Calculated minimum direct gaps of crystals of space group C2/m

Calculations with PBEsol in GPAW provide the minimum direct gaps of the 6 crystals of space group C2/m gathered in the table below. The crystal structures used here had been relaxed beforehand with PBE+D3(BJ). The mean atomic mass is listed alongside the calculated values, although it follows simply from the composition given by the formula.

| crystal | minimum direct gap (eV) | mean atomic mass (u) |
|---|---|---|
| ZrHf2S6 | 0.9 | 71.2 |
| TiZnO3 | 3.0 | 32.2 |
| ZnSnO3 | 1.5 | 46.4 |
| SnSeS | 0.9 | 76.6 |
| ScAuCl4 | 1.1 | 64.0 |
| AuBiCl4 | 1.0 | 91.3 |

The mean atomic mass and the minimum direct gap tend to run in opposite directions: where the mean atomic mass is higher, the minimum direct gap is mostly smaller. The tendency does not hold everywhere. Compared with ZrHf2S6, AuBiCl4 has the higher mean atomic mass (91.3 u against 71.2 u) but a minimum direct gap that is larger, 1.0 eV against 0.9 eV.